For each of the 13 crystals that contain niobium below, the Debye temperature, elastic constant C12, Poisson's ratio and minimum optical phonon frequency were calculated with PBEsol, using VASP.

```
crystal	elastic Debye temperature (K)	C12 (GPa)	Poisson's ratio	min. optical phonon at Γ (cm⁻¹)
TaNbVC3 (I4mm)	716.14	244.6	0.22	157.7
NbMo2CN2 (P-6m2)	800.18	190.1	0.23	173.5
TiNbC2 (P-3m1)	754.79	142.2	0.25	100.4
Nb2Mo3N5 (P-6m2)	726.23	186.1	0.27	94.5
NbGaFe2 (Heusler)	524.41	163.1	0.28	219.4
Li3NbO4 (I-42m)	459.83	53.3	0.29	245.2
Nb3Al2W3 (R32)	388.42	138.9	0.30	77.0
HfNb2N3 (I4/mmm)	541.45	303.6	0.31	110.0
Nb3Rh (Pm-3n)	407.34	123.8	0.32	108.4
NbTeF2 (P4/mmm)	327.03	20.5	0.32	69.9
NbRhGe (half-Heusler)	380.32	156.0	0.33	202.9
NbO2 (rutile)	596.45	256.1	0.33	104.7
TaNbNi2 (P4/mmm)	299.50	154.7	0.39	115.5
```

The Poisson's ratio is highest for TaNbNi2, at 0.39, and lowest for TaNbVC3, at 0.22. Crystals with a higher Poisson's ratio generally have a lower Debye temperature, though not without exception. NbO2 and Nb3Al2W3 run against this trend. The Poisson's ratio of NbO2 is higher (0.33 versus 0.30), while its Debye temperature is higher (596.45 K versus 388.42 K). Splitting the table, the 3 crystals that contain carbon give a mean Poisson's ratio of 0.23, while the others give 0.31.